A table of energy above the bulk and minimum direct gap for sheets that contain indium

For 8 sheets that contain indium, energy above the bulk and minimum direct gap were computed with GPAW at the PBE+D3(BJ) level and are collected below.

| crystal | form | energy above the bulk (J/m²) | minimum direct gap (eV) |
|---|---|---|---|
| InBr3 | 2 layers | 0.19 | 2.771 |
| Al2GaInTeSe3 | single layer | 0.29 | 1.859 |
| GaIn5Se4S2 | 2 layers | 0.31 | 1.225 |
| AlGa2In3Se3S3 | 2 layers | 0.31 | 1.177 |
| InBiSe3 | 3 layers | 0.41 | 0.870 |
| InBiSb4Te9 | 2 layers | 0.46 | 0.460 |
| InBiSb2Te6 | single layer | 0.46 | 0.839 |
| InSb3Te4Se2 | single layer | 0.48 | 0.696 |

The highest energy above the bulk in the table belongs to InSb3Te4Se2 (0.48 J/m²), the lowest to InBr3 (0.19 J/m²). Crystals with a larger minimum direct gap tend to have a lower energy above the bulk. An exception is InSb3Te4Se2, whose minimum direct gap of 0.696 eV exceeds that of InBiSb4Te9 (0.460 eV), yet whose energy above the bulk (0.48 J/m²) is higher than that of InBiSb4Te9 (0.46 J/m²). Crystals that contain antimony (3 in total) have a mean energy above the bulk of 0.47 J/m², against 0.30 J/m² for the others.